Crystals of space group I4_1/amd: mean nearest-neighbour distances

Calculations with PET-OMat-S in UPET give the mean nearest-neighbour distances of the 8 crystals of space group I4_1/amd shown in the table. The mean atomic mass is not a calculated result but follows from the chemical formula.

| crystal | mean nearest-neighbour distance (Å) | mean atomic mass (u) |
|---|---|---|
| Cu2GeO4 | 1.841 | 37.67 |
| ZnCu2O4 | 1.871 | 36.64 |
| VO2 | 1.932 | 27.65 |
| Cr2P | 2.324 | 44.99 |
| Mo2P | 2.391 | 74.29 |
| W2P | 2.405 | 132.88 |
| LuAgS2 | 2.689 | 86.74 |
| SrGa2 | 2.858 | 75.69 |

- Among these crystals the mean nearest-neighbour distance is largest for SrGa2 (2.858 Å) and smallest for Cu2GeO4 (1.841 Å).
- The mean atomic mass broadly follows the mean nearest-neighbour distance: crystals whose mean nearest-neighbour distance is larger mostly have a higher mean atomic mass.
- VO2 departs from this: its mean nearest-neighbour distance is larger than that of Cu2GeO4 (1.932 Å against 1.841 Å), yet its mean atomic mass is lower (27.65 u against 37.67 u).
- The mean nearest-neighbour distance of Mo2P (2.391 Å) is close to that of W2P (2.405 Å), while the mean atomic mass is 74.29 u and 132.88 u respectively.